## Gap between filled and empty levels and maximum atomic spin moment of point defects in crystals that contain silicon

Below are gap between filled and empty levels and maximum atomic spin moment of 7 point defects in crystals that contain silicon, calculated with RPBE using Quantum ESPRESSO. The crystal structures used here were relaxed with PBEsol first.

```
crystal,crystal structure,defect,gap between filled and empty levels (eV),max. spin moment of an atom (μB)
Si3Ge3N8,P-6,"N vacancy (next to 3 Si), cell of 27 atoms",0.000,0.0
HfSiO4,I4_1/a,"H interstitial, cell of 25 atoms",0.000,0.1
SiGeO4,C222_1,"Sb-doped, cell of 24 atoms",0.642,0.2
ZnSiO3,Imm2,"Zn vacancy, cell of 29 atoms",0.000,0.3
Si3N4,P6_3/m,12.5% C,0.290,0.4
Mg2SiSnN4,I-4,"Sn vacancy, cell of 31 atoms",0.414,0.5
Si3GeO8,C2,"Si vacancy (site 1 of 2), cell of 23 atoms",1.148,0.8
```

For the 3 entries that contain germanium, the gap between filled and empty levels averages 0.597 eV. The remaining ones average 0.176 eV. Crystals with a larger maximum atomic spin moment mostly have a larger gap between filled and empty levels too. Compare Si3N4 with 12.5% C and Sb-doped SiGeO4: the maximum atomic spin moment of Si3N4 with 12.5% C is larger (0.4 μB against 0.2 μB), while its gap between filled and empty levels is smaller (0.290 eV against 0.642 eV).